Using the unnamed code at the HSE06 level, we obtained the net spin moments per atom of 10 crystals of four elements, as listed below. All calculations were performed on structures relaxed beforehand with PBEsol. The column of mean atomic masses follows from the composition alone and required no calculation.

| crystal | structure | net moment per atom (μB) | mean atomic mass (u) |
|---|---|---|---|
| Sr3ZrRhO7 | I4mm | 0.083 | 47 |
| La2TiGaO6 | P4/mmm | 0.094 | 49 |
| La2TiCoO6 | Fm-3m | 0.100 | 48 |
| Tl4MoPbCl12 | R-3m | 0.111 | 86 |
| TiVW2O8 | Cm | 0.117 | 50 |
| ZrTiV2O8 | Cm | 0.167 | 31 |
| Sr2TiMoO6 | I4/m | 0.199 | 42 |
| SrHfTi2O6 | R32 | 0.200 | 46 |
| La2MnCdO6 | R-3 | 0.300 | 54 |
| La3Eu3Ga2O10 | Fmm2 | 1.111 | 65 |

For these crystals, knowing the net spin moment per atom gives little indication of the mean atomic mass. Of all entries, La3Eu3Ga2O10 has the largest net spin moment per atom (1.111 μB) and Sr3ZrRhO7 the smallest (0.083 μB).